Calculated minimum optical phonon frequency and elastic constant C44 of crystals of space group P4/mmm

The following table holds calculated values of the minimum optical phonon frequency and elastic constant C44 for 13 crystals of space group P4/mmm. The calculations were done with PBEsol in the unnamed plane-wave code.

```
crystal    min. optical phonon at Γ (cm⁻¹)  C44 (GPa)
Al5Fe3                              133.73     148.81
TaNbV2C4                            124.30     176.83
VCrCN                               118.50     136.91
Sc3AlN4                              98.88     179.90
Ta2Al5Ru                             84.02      92.29
TiNiSi2                              59.85      52.61
Pt5Rh                                53.66      93.96
NaLaZr2O6                           −90.12      55.69
HfV3N4                             −101.66     123.73
NaLaPb2O6                          −136.34      33.92
TaNbP2                             −136.47      44.15
TiNbAsC                            −151.02      66.58
Mg2ZrTiO6                          −302.12      55.09
```

- A tendency can be seen for the elastic constant C44 to be higher where the minimum optical phonon frequency is higher.
- An exception is seen with TiNiSi2 and HfV3N4: TiNiSi2 has the higher minimum optical phonon frequency (59.85 cm⁻¹ against −101.66 cm⁻¹), yet its elastic constant C44 (52.61 GPa) is lower than that of HfV3N4 (123.73 GPa).
- The tendency is also broken by NaLaPb2O6 and Mg2ZrTiO6. Although a higher minimum optical phonon frequency is found for NaLaPb2O6 (−136.34 cm⁻¹, compared with −302.12 cm⁻¹ for Mg2ZrTiO6), its elastic constant C44, 33.92 GPa, is lower than the 55.09 GPa of Mg2ZrTiO6.

A remark on the phonon table: imaginary frequencies are shown as negative numbers. Such a frequency is taken to mean that the structure is not stable as it stands.